Defect formation energy and maximum shift of a host atom of oxygen interstitials

Using SevenNet with SevenNet-l3i5+D3(BJ), the defect formation energy and maximum shift of a host atom were calculated for 10 oxygen interstitials, and the results are collected in the table below.

| crystal | crystal structure | defect | defect formation energy (eV) | max. shift of a host atom (Å) |
|---|---|---|---|---|
| Mg4Ta2Se9 | P-3c1 | O interstitial, cell of 31 atoms | −2.01 | 1.71 |
| AlGaCu2O4 | P-3m1 | O interstitial, cell of 33 atoms | 0.60 | 0.19 |
| CdO | P4_2/mnm | O interstitial, cell of 33 atoms | 0.85 | 0.84 |
| HfZnO3 | R32 | O interstitial, cell of 41 atoms | 1.44 | 0.71 |
| Al3SbAsP | Cm | O interstitial, cell of 37 atoms | −2.06 | 0.44 |
| In3AsP2 | I-4m2 | O interstitial, cell of 31 atoms | −1.03 | 0.56 |
| Al2AsPO8 | P222 | O interstitial, cell of 25 atoms | 1.05 | 1.09 |
| BaCuB2O5 | C2 | O interstitial, cell of 28 atoms | 0.53 | 0.43 |
| AlGa2As3 | Imm2 | O interstitial, cell of 31 atoms | −1.29 | 0.48 |
| ZrHfS4 | P-3m1 | O interstitial, +1.5% biaxial strain in the (0001) plane, cell of 25 atoms | −0.88 | 0.71 |

The defect formation energy and the maximum shift of a host atom do not seem to be related in any clear way for these crystals. Of the crystals in the table, the O interstitial in HfZnO3 has the highest defect formation energy, at 1.44 eV, and the O interstitial in Al3SbAsP has the lowest defect formation energy, at −2.06 eV. A mean defect formation energy of 0.89 eV is found for the 5 crystals that contain oxygen, while the other crystals have a mean of −1.45 eV. The defects are neutral, and their energies are given for atoms exchanged with the pure elements.